Below, the distance to the site's neighbours and change in volume per atom of 10 point defects in crystals that contain cadmium are shown. These values were obtained from PBE calculations in the unnamed plane-wave code.

\begin{tabular}{lrrrr}
\hline
crystal & crystal structure & defect & mean distance to neighbours (Å) & change in volume (\%) \\
\hline
Zn5CdO6 & P3m1 & 4.17\% P & 2.25 & 2.4 \\
K2CdSiSe4 & I-4 & In-doped, cell of 32 atoms & 2.84 & 2.1 \\
Cd3As2 & P4\_2/nmc & Te-doped, cell of 40 atoms & 2.91 & 1.6 \\
BeCdTeSe & P3m1 & Bi-doped, cell of 36 atoms & 2.45 & 1.5 \\
Zn3Cd2Te2S3 & R3m & 25\% In & 2.86 & 1.3 \\
CdGeAs2 & Amm2 & 25\% In & 2.72 & 1.3 \\
CdSnTe3 & R3m & Sb-doped, cell of 35 atoms & 3.12 & 0.1 \\
Zn7CdS8 & P3m1 & 4.17\% P & 2.33 & 0.1 \\
Cd4SeS3 & Pmm2 & Al-doped, cell of 32 atoms & 2.32 & -0.5 \\
CdHg2Te2Se & P3m1 & As-doped, cell of 24 atoms & 2.63 & -0.7 \\
\hline
\end{tabular}

No clear tendency links the change in volume per atom to the distance to the site's neighbours in these data. The distance to the site's neighbours ranges from 2.25 Å for Zn5CdO6 with 4.17% P to 3.12 Å for Sb-doped CdSnTe3.